## Band gap and ionisation energy for films that contain gallium

Below are the band gap and ionisation energy of 12 films that contain gallium. These were computed, not measured. We used PBE as run in VASP.

```
crystal           crystal structure    film  band gap (eV)  ionisation energy (eV)
Ga3SbAs2(010)                  Imm2  12.6 Å          0.540                    4.58
Al2Ga2InSb5(100)               Imm2   6.7 Å          0.192                    4.75
Ga2SbP(11-20)                   R3m   8.3 Å          0.925                    4.86
Ga2Te3(010)                      Cc  19.3 Å          0.591                    4.89
Ga2In3As4P(100)                Imm2   4.2 Å          1.194                    5.08
Al2GaAs2N(100)                 Imm2   7.6 Å          1.336                    5.20
AlGa2As3(010)                  Imm2   6.1 Å          0.356                    5.22
GaAl3N4(11-20)                 P3m1   4.7 Å          1.736                    5.39
Ga2InP3(110)                 Cmc2_1   7.8 Å          1.755                    5.43
AlGa3As2P2(010)                  Cm   4.0 Å          1.832                    5.51
GaPSe4(100)                     I-4   6.0 Å          1.608                    5.78
Ga2O3(0001)                    R-3c   6.8 Å          2.838                    7.07
```

Of all the crystals, Ga2O3(0001) reached the largest band gap: 2.838 eV. Al2Ga2InSb5(100) had the smallest band gap: 0.192 eV. Ionisation energy and band gap tended to rise together. A higher ionisation energy usually came with a larger band gap. AlGa2As3(010) went against this. Its ionisation energy was higher than that of Ga2SbP(11-20) (5.22 eV against 4.86 eV). Yet its band gap was smaller: 0.356 eV against 0.925 eV. Another case went against the trend. We compared GaPSe4(100) with Ga2InP3(110). The ionisation energy was higher for GaPSe4(100) (5.78 eV against 5.43 eV). The band gap of GaPSe4(100) was smaller than that of Ga2InP3(110), though (1.608 eV against 1.755 eV). Among the crystals that contain antimony, 3 in all, the band gap averaged 0.552 eV. The remaining crystals averaged 1.472 eV.